Calculations with PET-OMat-S in UPET give the formation energy and mean nearest-neighbour distance of 12 crystals of space group Pm-3m, collected in the table below.

```
crystal   formation energy (eV/atom)  mean nearest-neighbour distance (Å)
Al4Te3S                       -0.210                                 2.87
Sc3AlSi                       -0.133                                 2.69
Sc3PbB                        -0.518                                 2.54
Sc3SnB                        -0.610                                 2.52
NiRu3Si8                      -0.322                                 2.40
Ti3CdC                        -0.480                                 2.30
Pt4C                           0.440                                 2.25
ZnRu3N                         0.118                                 2.17
Co3SnC                        -0.009                                 2.08
Mn4C                          -0.051                                 2.04
Mn3AlN                        -0.414                                 2.04
SrB6                          -0.441                                 1.90
```

Looking at mean nearest-neighbour distance alone, Al4Te3S leads with 2.87 Å, and SrB6 trails with 1.90 Å. Set side by side, the mean nearest-neighbour distances and formation energies in the table do not follow each other in any obvious way.